Below are calculated values for 12 crystals of space group P-6m2. The table gives the maximum zone-centre phonon frequency without LO shift, formation energy, density and volume per atom, computed with r2SCAN+rVV10 in the unnamed code.

<table>
<tr><th>crystal</th><th>max. phonon at Γ, no LO shift (cm⁻¹)</th><th>formation energy (eV/atom)</th><th>density (g/cm³)</th><th>volume per atom (Å³)</th></tr>
<tr><td>TaNbP2</td><td>402.7</td><td>−1.079</td><td>8.823</td><td>15.80</td></tr>
<tr><td>WMoTe4</td><td>291.6</td><td>−0.195</td><td>8.514</td><td>25.69</td></tr>
<tr><td>WMoO4</td><td>749.5</td><td>−2.083</td><td>8.443</td><td>11.27</td></tr>
<tr><td>NbW3Se8</td><td>322.9</td><td>−0.697</td><td>8.399</td><td>21.03</td></tr>
<tr><td>MoTe2</td><td>293.5</td><td>−0.294</td><td>7.319</td><td>26.56</td></tr>
<tr><td>ZrWTe2S2</td><td>408.4</td><td>−0.721</td><td>7.266</td><td>22.64</td></tr>
<tr><td>MoSnTe4</td><td>281.9</td><td>−0.072</td><td>7.057</td><td>28.43</td></tr>
<tr><td>TiMoTe4</td><td>293.3</td><td>−0.499</td><td>6.776</td><td>26.72</td></tr>
<tr><td>MoSe2</td><td>355.2</td><td>−0.746</td><td>6.599</td><td>21.30</td></tr>
<tr><td>NbWS4</td><td>420.7</td><td>−1.122</td><td>5.953</td><td>18.83</td></tr>
<tr><td>InS</td><td>296.3</td><td>−0.751</td><td>4.633</td><td>26.32</td></tr>
<tr><td>ScPbPBr2</td><td>394.0</td><td>−0.852</td><td>4.031</td><td>36.49</td></tr>
</table>

Crystals with a larger volume per atom mostly have a lower maximum zone-centre phonon frequency without LO shift. ScPbPBr2 and WMoTe4 go against this. ScPbPBr2 has a larger volume per atom (36.49 Å³ against 25.69 Å³), yet its maximum zone-centre phonon frequency without LO shift is higher (394.0 cm⁻¹ against 291.6 cm⁻¹). Of the crystals in the table, 3 contain niobium. They average 18.55 Å³ in volume per atom. The remaining crystals average 25.05 Å³.